For 7 crystals that contain cobalt, density of states near the Fermi level and maximum atomic spin moment were calculated with TPSS, using Quantum ESPRESSO 7.5. The results are tabulated below. Before this step, each structure was relaxed with PBEsol.

\begin{tabular}{lrr}
\hline
crystal & DOS within 0.2 eV of the Fermi level (states/eV per atom) & max. spin moment of an atom (μB) \\
\hline
FeCoB2 (Pmc2\_1) & 0.44 & 1.196 \\
CoSi (Pmmn) & 0.54 & 0.458 \\
FeCoNiPt (Pmmm) & 0.57 & 3.024 \\
FeCo (P2\_1/m) & 0.72 & 2.683 \\
CoSi (CsCl type) & 0.73 & 0.676 \\
CoNiCuPt (Pmmm) & 0.90 & 2.027 \\
CoRh (Cmcm) & 1.07 & 1.972 \\
\hline
\end{tabular}

Maximum atomic spin moment and density of states near the Fermi level show no clear relation in this table. CoRh has the highest density of states near the Fermi level, 1.07 states/eV per atom. FeCoB2 has the lowest, 0.44 states/eV per atom.